Table of distance to the site's neighbours and density of states near the Fermi level for point defects in crystals that contain arsenic

For 16 point defects in crystals that contain arsenic, the distance to the site's neighbours and density of states near the Fermi level were calculated at the PBEsol level using VASP 6.6.1. The results are collected in the following table.

| crystal | crystal structure | defect | mean distance to neighbours (Å) | DOS within 0.4 eV of the Fermi level (states/eV per atom) |
|---|---|---|---|---|
| Mg3Ni3As4 | P-43m | Al-doped, cell of 30 atoms | 2.69 | 0.4 |
| Al3Ga3As2PN3 | P31m | Si-doped, cell of 36 atoms | 1.78 | 0.2 |
| B6AsP2N3 | Cm | Sn-doped, cell of 24 atoms | 2.11 | 0.0 |
| YCuAs2 | P4/nmm | Zn-doped, cell of 32 atoms | 2.88 | 0.2 |
| BaNi2As2 | I4/mmm | 10% P | 2.19 | 0.7 |
| Mo2As3P | Cm | 16.7% Si | 2.72 | 0.3 |
| TaNbAsP | Imm2 | 11.1% Si | 2.57 | 0.3 |
| GaPd5As | P4/mmm | Cd-doped, cell of 28 atoms | 2.81 | 0.2 |
| RbSr3AsSe2 | P4/mmm | Te-doped, cell of 28 atoms | 3.31 | 0.2 |
| CuAsS | Pnma | 25% Zn | 2.38 | 0.1 |
| PdAs2 | Pa-3 | Au-doped, cell of 24 atoms | 2.56 | 0.3 |
| In2SbAs | R3m | Cd-doped, cell of 28 atoms | 2.71 | 0.1 |
| LaNi2As2 | P4/nmm | Cr-doped, cell of 30 atoms | 2.47 | 0.5 |
| Cu3AsSe4 | I-42m | Ge-doped, cell of 32 atoms | 2.42 | 0.4 |
| B2AsN | Pm | 16.7% Si | 2.53 | 0.2 |
| TiNi3As4 | P-3m1 | Ta-doped, cell of 32 atoms | 2.66 | 0.5 |

At one end of the distance to the site's neighbours range stands Te-doped RbSr3AsSe2 with 3.31 Å. At the other end stands Si-doped Al3Ga3As2PN3 with 1.78 Å. Knowing the distance to the site's neighbours of a crystal in this table says little about its density of states near the Fermi level. With distance to the site's neighbours values of 2.71 Å and 2.66 Å, Cd-doped In2SbAs and Ta-doped TiNi3As4 are almost equal in this respect. Their densities of states near the Fermi level, 0.1 states/eV per atom and 0.5 states/eV per atom, differ clearly.